## Ionisation energy and electron affinity across a set of films that contain nitrogen

For this exercise we calculated the ionisation energy and electron affinity of 8 films that contain nitrogen with PBE, using VASP 6.6.1, and collected the results in the table.

| crystal | crystal structure | film | ionisation energy (eV) | electron affinity (eV) |
|---|---|---|---|---|
| Ge6As2N4O3(110) | – | 9 Å, As at the surface | 5.332 | 4.9 |
| InN(10-10) | wurtzite | 12.4 Å | 5.141 | 4.9 |
| GaIn3N4(010) | Cm | 7.0 Å | 5.401 | 4.8 |
| Ga3As2N(100) | Imm2 | 5.7 Å | 5.131 | 4.4 |
| ScN(001) | rock salt | 11.2 Å | 3.550 | 3.5 |
| Sc5GaN6(100) | C2/m | 13.5 Å | 3.503 | 3.3 |
| LuN(001) | – | 10 Å, Lu at the surface | 3.286 | 3.0 |
| AlN(10-10) | P6_3/mmc | 14.3 Å | 4.613 | 2.9 |

Crystals with a larger electron affinity mostly have a higher ionisation energy as well, although this is a tendency rather than a strict rule. Sc5GaN6(100) and AlN(10-10) go against this. The electron affinity is larger for Sc5GaN6(100) (3.3 eV) than for AlN(10-10) (2.9 eV), whereas the ionisation energy of Sc5GaN6(100), 3.503 eV, is lower than that of AlN(10-10), 4.613 eV. The ionisation energy ranges from 3.286 eV for LuN(001) to 5.401 eV for GaIn3N4(010).